The table below lists the outward shift of the neighbours, maximum shift of a host atom and defect formation energy of 13 tin vacancies. I calculated all values with PET-OMat-S in UPET.

```
crystal,crystal structure,defect,mean outward shift of neighbours (Å),max. shift of a host atom (Å),defect formation energy (eV)
Sn4PbTe5,I4/mmm,"Sn vacancy (site 1 of 2), cell of 29 atoms",0.081,0.15,0.889
AuSn,NiAs type,"Sn vacancy, cell of 31 atoms",0.035,0.10,0.985
SiSn5,P-3m1,"Sn vacancy (site 5 of 5), cell of 35 atoms",-0.609,0.67,1.454
SiGe3Sn2,P3m1,"Sn vacancy (site 2 of 4), cell of 35 atoms",-0.832,2.78,1.490
Nb2SnC,P6_3/mmc,"Sn vacancy, cell of 31 atoms",-0.009,0.05,1.640
Si2Sn,P3m1,"Sn vacancy (site 2 of 4), cell of 35 atoms",-0.668,0.77,2.280
Si7Sn,Amm2,"Sn vacancy, cell of 31 atoms",-0.355,0.64,2.385
Sc2Ni2Sn,P4/mbm,"Sn vacancy, cell of 29 atoms",0.016,0.11,2.703
ZnSnAs2,P3m1,"Sn vacancy, cell of 35 atoms",-0.275,0.34,2.758
SnSeS,–,"Sn vacancy (next to 4 S and 2 Se), sheet, cell of 26 atoms",0.380,1.26,3.165
Nb6SnPb,Pm-3,"Sn vacancy, cell of 31 atoms",-0.103,0.11,4.154
SiSnC2,P3m1,"Sn vacancy (site 3 of 3), cell of 35 atoms",-0.019,0.18,5.261
Hf3Sn3N8,R-3m,"Sn vacancy (6-fold site), cell of 27 atoms",0.149,0.15,6.634
```

The defect formation energy is highest for the Sn vacancy in Hf3Sn3N8, with 6.634 eV, and lowest for the Sn vacancy in Sn4PbTe5, with 0.889 eV. No clear tendency links the outward shift of the neighbours to the defect formation energy among these crystals.